## Calculated surface energy and mean nearest-neighbour distance of films that contain magnesium

Calculated values of the surface energy and mean nearest-neighbour distance are reported here for 9 films that contain magnesium. All calculations used SevenNet-l3i5+D3(BJ) as implemented in SevenNet 0.13.0.

| crystal | crystal structure | film | surface energy (J/m²) | mean nearest-neighbour distance (Å) |
|---|---|---|---|---|
| Mg5TeS4(100) | I-4m2 | 6.2 Å | 0.73 | 2.43 |
| MgTe(110) | zinc blende | 16.1 Å | 0.45 | 2.75 |
| Mg5TeSe3S(100) | Imm2 | 6.4 Å | 0.67 | 2.51 |
| MgZn2O3(010) | Imm2 | 4.9 Å | 1.22 | 1.90 |
| Mg2ZnHgSe4(010) | Cm | 8.4 Å | 0.48 | 2.49 |
| MgZnCdO3(100) | P2_1/m | 16.4 Å | 1.95 | 2.11 |
| Na2MgPb(10-10) | P6_3/mmc | 13.4 Å | 0.60 | 3.07 |
| MgO(110) | rock salt | 4.5 Å | 2.69 | 2.08 |
| MgZn3O4(010) | Cm | 6.5 Å | 1.30 | 1.93 |

In general, the mean nearest-neighbour distance is smaller where the surface energy is higher, although the trend is not strict. The tendency does not hold for MgZnCdO3(100) compared with MgZn2O3(010). Although the surface energy of MgZnCdO3(100) is higher, 1.95 J/m² as opposed to 1.22 J/m², its mean nearest-neighbour distance of 2.11 Å is larger than the 1.90 Å of MgZn2O3(010). In terms of mean nearest-neighbour distance, Na2MgPb(10-10) (3.07 Å) and MgZn2O3(010) (1.90 Å) mark the two ends of the range.